This table holds the bulk modulus, Poisson's ratio and Young's modulus of 16 crystals of space group Cm. The numbers come from PET-MAD-S 1.6+D3(BJ) calculations run in UPET.

| crystal | bulk modulus (GPa) | Poisson's ratio | Young's modulus (GPa) |
|---|---|---|---|
| Mg3CdSe2S2 | 54.72 | 0.35 | 49 |
| Zn2BeHg3Se6 | 55.67 | 0.34 | 55 |
| Hf2TiSi3C6 | 191.74 | 0.33 | 195 |
| Tl2Pt4Bi3I3 | 29.46 | 0.31 | 33 |
| Cd3Br5Cl | 21.36 | 0.28 | 28 |
| ScB7N8 | 149.77 | 0.27 | 206 |
| BiAs3Te5Se | 24.98 | 0.27 | 35 |
| TiPt2Se4S2 | 39.66 | 0.26 | 56 |
| Br2Cl3F3 | 14.76 | 0.26 | 21 |
| ZrSnSe3S | 32.77 | 0.26 | 48 |
| Sb2Te2Se | 29.10 | 0.25 | 44 |
| Bi4Te3SeS2 | 32.74 | 0.24 | 50 |
| W3Se2S4 | 58.86 | 0.24 | 92 |
| TiMo3Se2S6 | 42.34 | 0.24 | 67 |
| AlB5PN5 | 79.22 | 0.21 | 136 |
| YSc5InN7 | 185.94 | 0.20 | 340 |

As a rule, a higher bulk modulus comes with a higher Young's modulus. There may be exceptions. Not all crystals follow it. Mg3CdSe2S2 has a higher bulk modulus than TiPt2Se4S2, 54.72 GPa versus 39.66 GPa. Its Young's modulus, however, is lower: 49 GPa versus 56 GPa. Br2Cl3F3 has the lowest bulk modulus of all entries. Hf2TiSi3C6 has the highest bulk modulus.